## Summary of minimum direct gap, elastic constant C13, elastic constant C11 and bulk modulus in crystals that contain magnesium

This table covers 7 crystals that contain magnesium. Their minimum direct gap, elastic constant C13, elastic constant C11 and bulk modulus were calculated in SIESTA at the revPBE+D3 level.

| crystal | minimum direct gap (eV) | C13 (GPa) | C11 (GPa) | bulk modulus (GPa) |
|---|---|---|---|---|
| MgZn2Te2Se (P3m1) | 0.826 | 31.10 | 71 | 46 |
| MgCl2 (R-3m) | 5.605 | 9.42 | 72 | 25 |
| MgSiN2 (I-42d) | 3.732 | 149.76 | 316 | 175 |
| MgBr2 (R-3m) | 4.609 | 11.18 | 73 | 28 |
| MgCd2Te2Se (P3m1) | 0.732 | 32.76 | 59 | 42 |
| MgI2 (R-3m) | 3.821 | 8.76 | 60 | 23 |
| MgSiAs2 (I-42d) | 1.294 | 56.32 | 99 | 63 |

In this set, the bulk modulus is highest for MgSiN2 (175 GPa) and lowest for MgI2 (23 GPa). Crystals with a higher elastic constant C13 tend to have a higher bulk modulus as well. Despite an elastic constant C13 of 32.76 GPa, higher than the 31.10 GPa of MgZn2Te2Se, MgCd2Te2Se has a bulk modulus of 42 GPa, which is lower than the 46 GPa of MgZn2Te2Se. Moving one element down its group does not shift the bulk modulus consistently: MgCl2 25 GPa, MgBr2 28 GPa, MgI2 23 GPa.